In the table below are the band gaps of 9 crystals that contain oxygen. These values were not taken from elsewhere but calculated by us with rev-vdW-DF2 in VASP 6.6.1. Before these calculations, the crystal structures had been relaxed with PBE+D3(BJ). We list the mean atomic mass only for reference, since it follows from the chemical formula and not from the calculations.

```
crystal   structure  mean atomic mass (u)  band gap (eV)
CuSnO2         P4mm                    54           0.00
SnO          P4/nmm                    67           0.00
AuO2           Cmcm                    76           0.00
SiPbO3         Cmcm                    57           0.69
ZnSnO2         P4mm                    54           1.48
PbGeO3         Cmcm                    66           1.57
SnPbO3         Cmcm                    75           1.85
PbO            Pbcm                   112           2.02
ZrMoTeO8       P3m1                    40           3.18
```

Within this set, the band gap does not follow the mean atomic mass in any recognisable way. Although the mean atomic mass of AuO2 (76 u) is very close to that of SnPbO3 (75 u), the two differ clearly in band gap, with 0.00 eV against 1.85 eV.